We calculated band gaps for 7 crystals of space group I-4m2 that contain selenium. The method was LDA. The program was Quantum ESPRESSO 7.5. The results are listed below. The structures used here come from an earlier relaxation with PBEsol. Mean atomic masses were not calculated by the method. They are taken from the formula.

| crystal | band gap (eV) | mean atomic mass (u) |
|---|---|---|
| Zn3Be2Se4S | 1.790 | 56 |
| MgScSe2I | 1.609 | 71 |
| Zn3Te2Se | 0.909 | 88 |
| Zn4CdSe5 | 0.833 | 77 |
| Cd5TeSe2S2 | 0.264 | 91 |
| Cd3Hg2Se5 | 0.000 | 113 |
| Be2Hg3Se4S | 0.000 | 97 |

The 3 crystals that contain cadmium have a mean band gap of 0.366 eV. The others have a mean of 1.077 eV. Where the mean atomic mass is higher, the band gap is usually smaller. Zn3Te2Se and Zn4CdSe5 are one exception to this. The mean atomic mass of Zn3Te2Se is higher (88 u against 77 u). Its band gap is larger (0.909 eV against 0.833 eV). The data do not establish that all of these crystals can be made. A number of them have only been calculated.